Summary of maximum zone-centre phonon frequency without LO shift, volume per atom and elastic constant C44 for crystals of space group P3m1

Listed are 15 crystals of space group P3m1 with their maximum zone-centre phonon frequency without LO shift, volume per atom and elastic constant C44, as calculated by MACE-MPA-0 in MACE. Mean atomic masses were determined from the formulae and are not outputs of the calculations.

| crystal | mean atomic mass (u) | max. phonon at Γ, no LO shift (cm⁻¹) | volume per atom (Å³) | C44 (GPa) |
|---|---|---|---|---|
| AlGaBP3 | 33 | 547.77 | 17.74 | 37 |
| AlGa2BN4 | 29 | 1028.31 | 9.97 | 78 |
| AlCuO2 | 31 | 785.63 | 11.69 | 25 |
| Mg3HgSeS3 | 56 | 361.72 | 25.22 | 15 |
| Hg6SeS5 | 120 | 257.95 | 27.77 | 12 |
| Si11Sn | 36 | 423.40 | 21.65 | 36 |
| Fe2NiMo2Si4 | 53 | 273.93 | 13.92 | 38 |
| In3NiAg2Au9 | 159 | 170.80 | 20.60 | 9 |
| TlAgSe2 | 118 | 154.04 | 30.28 | 6 |
| Al2InAsP2 | 51 | 429.19 | 23.37 | 26 |
| CoCuSbAs | 80 | 227.01 | 16.53 | 25 |
| Zr2NbSiC4 | 44 | 579.08 | 14.55 | 26 |
| Co8Ag3Ir3 | 98 | 232.47 | 13.40 | 48 |
| MnPbAsP | 92 | 304.45 | 20.29 | 9 |
| InNi3CuAg | 77 | 213.70 | 13.76 | 23 |

A higher mean atomic mass mostly goes with a lower elastic constant C44. One departure from this is found for Co8Ag3Ir3 compared with AlCuO2. The mean atomic mass is higher for Co8Ag3Ir3 (98 u against 31 u), but the elastic constant C44 is higher (48 GPa against 25 GPa). If the table is divided, the 3 crystals that contain selenium give a mean elastic constant C44 of 11 GPa, and the others give 32 GPa.